Here we look at 6 crystals of space group R3m that contain palladium. For each one, the lattice parameter c, formation energy and band gap were calculated with PBE, using Quantum ESPRESSO 7.5.

```
crystal       c (Å)  formation energy (eV/atom)  band gap (eV)
CoNi2Pd     25.0042                       0.075            0.0
Ni2PdPt     25.6598                       0.018            0.0
CoPdSeO     19.9879                      -0.317            0.0
ScTaPd2Pb2  22.2578                      -0.280            0.4
ScTaPd2Ge2  21.1321                      -0.566            0.6
ScTaPd2Si2  20.8853                      -0.577            0.6
```

- Of the crystals in the table, Ni2PdPt has the largest lattice parameter c, at 25.6598 Å, and CoPdSeO has the smallest, at 19.9879 Å.
- There is a tendency here: the higher the formation energy, the larger the lattice parameter c. It does not hold for every pair.
- Compared with Ni2PdPt, CoNi2Pd has the higher formation energy (0.075 eV/atom against 0.018 eV/atom), yet its lattice parameter c of 25.0042 Å is smaller than the 25.6598 Å of Ni2PdPt.

Band gaps calculated with PBE are usually smaller than measured ones.